Computed formation energy, shear modulus, elastic constant C13 and minimum direct gap for crystals of two elements

Below are 11 crystals of two elements. Their formation energy, shear modulus, elastic constant C13 and minimum direct gap were calculated with r2SCAN+D3(BJ). The program was VASP.

```
crystal  structure  formation energy (eV/atom)  shear modulus (GPa)  C13 (GPa)  minimum direct gap (eV)
HgF         I4/mmm                     −1.3495                17.40       56.2                    2.722
CdSe     NiAs type                     −0.6216                15.85       52.9                    0.622
CdSe      wurtzite                     −0.7250                14.44       39.7                    1.120
CuI       wurtzite                     −0.3444                15.45       29.3                    1.795
HgBr        I4/mmm                     −0.6304                 7.01       16.3                    2.867
WS2            R3m                     −0.9801                43.86       13.2                    1.976
MoSe2     P6_3/mmc                     −0.7523                36.22       11.8                    1.499
HgI         I4/mmm                     −0.4788                 7.12       11.7                    2.187
PCl3          P6_3                     −0.8414                 3.43        6.3                    4.410
PBr3          P6_3                     −0.6017                 3.92        6.0                    3.420
CS2         rutile                      0.1925                 2.08        5.0                    3.164
```

The highest shear modulus in the table belongs to WS2, at 43.86 GPa. The lowest belongs to CS2, at 2.08 GPa. As a rule, a higher shear modulus goes with a smaller minimum direct gap in this table. Compare HgF with CdSe (wurtzite). HgF has a shear modulus of 17.40 GPa, CdSe (wurtzite) one of 14.44 GPa. Still, HgF has a larger minimum direct gap, with 2.722 eV against 1.120 eV.